# Results for crystals of two elements: shear modulus, volume per atom, formation energy and elastic constant C12

Below are 12 crystals of two elements with their shear modulus, volume per atom, formation energy and elastic constant C12, each calculated in SevenNet using SevenNet-0.

| crystal | shear modulus (GPa) | volume per atom (Å³) | formation energy (eV/atom) | C12 (GPa) |
|---|---|---|---|---|
| Co2Ni (CdI2 type) | 69.00 | 10.88 | 0.00 | 141.9 |
| Al2Co5 (R-3m) | 54.52 | 11.42 | -0.27 | 160.9 |
| ZrO2 (P4_2/nmc) | 39.33 | 11.75 | -3.33 | 202.5 |
| CoS (rock salt) | 39.25 | 12.80 | -0.12 | 72.9 |
| ZrZn3 (Cu3Au type) | 37.44 | 16.84 | -0.26 | 87.3 |
| HfPd5 (F-43m) | 31.76 | 16.52 | -0.46 | 133.9 |
| ZrGe (rock salt) | 29.54 | 20.88 | -0.74 | 52.6 |
| PbS (rock salt) | 22.78 | 27.14 | -0.54 | 19.1 |
| BeTe (wurtzite) | 17.08 | 22.80 | -0.39 | 46.8 |
| Mg2Ag (I4/mmm) | 15.37 | 19.84 | -0.16 | 46.3 |
| Cd2Pd (I4/mcm) | 10.05 | 20.28 | -0.32 | 67.0 |
| RbCl (rock salt) | 7.19 | 37.81 | -2.02 | 5.2 |

As a rule, where the shear modulus is higher, the volume per atom is smaller. Compare PbS with Cd2Pd: the shear modulus of PbS is higher at 22.78 GPa (against 10.05 GPa), but its volume per atom of 27.14 Å³ is larger than the 20.28 Å³ of Cd2Pd. Compare also ZrGe with Mg2Ag: the higher shear modulus belongs to ZrGe at 29.54 GPa, against 15.37 GPa for Mg2Ag, yet ZrGe has the larger volume per atom, 20.88 Å³ against 19.84 Å³. The highest shear modulus belongs to Co2Ni (69.00 GPa), the lowest to RbCl (7.19 GPa).